The density of states near the Fermi level and work function of 16 films with (001) faces are listed in the table below. All values were calculated with revPBE in GPAW. Prior to these calculations, the structures were relaxed with PBEsol.

| crystal | crystal structure | film | DOS within 0.2 eV of the Fermi level (states/eV per atom) | work function (eV) |
|---|---|---|---|---|
| HfSi(001) | Pnma | 5.2 Å | 0.90 | 4.0 |
| Fe3NiB4(001) | – | 8 Å, Ni at the surface | 0.65 | 4.9 |
| NiB(001) | Cmcm | 10.4 Å | 0.28 | 5.1 |
| Au4Pd(001) | C2/m | 12.0 Å | 0.35 | 4.7 |
| Fe3CoB4(001) | – | 8 Å, Co at the surface | 0.68 | 4.8 |
| WSi2(001) | I4/mmm | 11.7 Å | 0.47 | 4.4 |
| CoP(001) | Pnma | 8.2 Å | 0.35 | 5.0 |
| Al2Ru2Ge(001) | – | 14 Å, Ge at the surface | 0.26 | 4.3 |
| Fe2As(001) | P4/nmm | 11.6 Å | 0.88 | 3.7 |
| FeB(001) | – | 8 Å, Fe at the surface | 0.63 | 4.6 |
| Li4RhH4(001) | I4/m | 6.0 Å | 0.16 | 2.9 |
| Cd2Au3(001) | C2/m | 9.5 Å | 0.29 | 4.2 |
| Cd3Fe2O5(001) | – | 12 Å, Fe at the surface | 0.84 | 3.5 |
| TiC(001) | rock salt | 8.6 Å | 0.18 | 4.3 |
| Au(001) | fcc | 10.2 Å | 0.26 | 4.9 |
| Cd3Cu2O5(001) | – | 12 Å, Cu at the surface | 0.70 | 5.6 |

For the crystals considered here, work function and density of states near the Fermi level vary largely independently of each other. Values of the work function range from 2.9 eV for Li4RhH4(001) to 5.6 eV for Cd3Cu2O5(001).